Films that contain nitrogen: mean nearest-neighbour distance and ionisation energy

Here you will find calculated values of the mean nearest-neighbour distance and ionisation energy for 16 films that contain nitrogen. The calculations were done with PBE in Quantum ESPRESSO.

```
crystal            crystal structure                    film  mean nearest-neighbour distance (Å)  ionisation energy (eV)
Al3GaIn2N6(10-10)               P31m                   9.9 Å                               1.9179                     5.2
Sc3AlN4(11-20)                  R-3m                   4.7 Å                               2.0632                     3.4
Sc5PN4(001)                     I4/m                   4.8 Å                               2.1616                     4.2
YAl2N3(10-10)                  P-3m1                  13.4 Å                               1.9517                     2.2
BN(11-20)                   wurtzite                   3.8 Å                               1.4614                     6.2
ScN(001)                   rock salt                   4.5 Å                               2.1317                     3.4
Al2InP2N(010)                      –  12 Å, N at the surface                               2.2332                     4.8
Al2GaInN4(11-20)                P3m1                   4.9 Å                               1.8857                     5.3
AlGa2N3(11-20)                  P3m1                   8.0 Å                               1.8871                     5.6
GaN(10-10)                  wurtzite                  13.9 Å                               1.9226                     5.7
Y2ScInN4(11-20)                 R-3m                   6.8 Å                               2.1573                     3.6
ZnGeN2(010)                   Pna2_1                  16.2 Å                               1.8970                     6.0
Sc5AlN6(100)                    C2/m                  20.1 Å                               2.1718                     3.4
CdSiSbN(11-20)                  P3m1                   9.8 Å                               2.0444                     4.7
YScN2(110)                    P4/mmm                  21.3 Å                               2.3016                     3.2
ZnSnN2(11-20)                    R3m                   3.4 Å                               1.9430                     5.5
```

The mean nearest-neighbour distance ranges from 1.4614 Å for BN(11-20) to 2.3016 Å for YScN2(110). There is a tendency, with some exceptions, for the ionisation energy to be lower in crystals where the mean nearest-neighbour distance is larger. Al2InP2N(010) and YAl2N3(10-10) go against this tendency. The mean nearest-neighbour distance of Al2InP2N(010) (2.2332 Å) is larger than that of YAl2N3(10-10) (1.9517 Å), yet its ionisation energy (4.8 eV) is higher than the ionisation energy of YAl2N3(10-10) (2.2 eV). YAl2N3(10-10) and ZnSnN2(11-20) are a useful pair to compare. Their mean nearest-neighbour distance is nearly equal, 1.9517 Å and 1.9430 Å, while the ionisation energy differs clearly, 2.2 eV and 5.5 eV.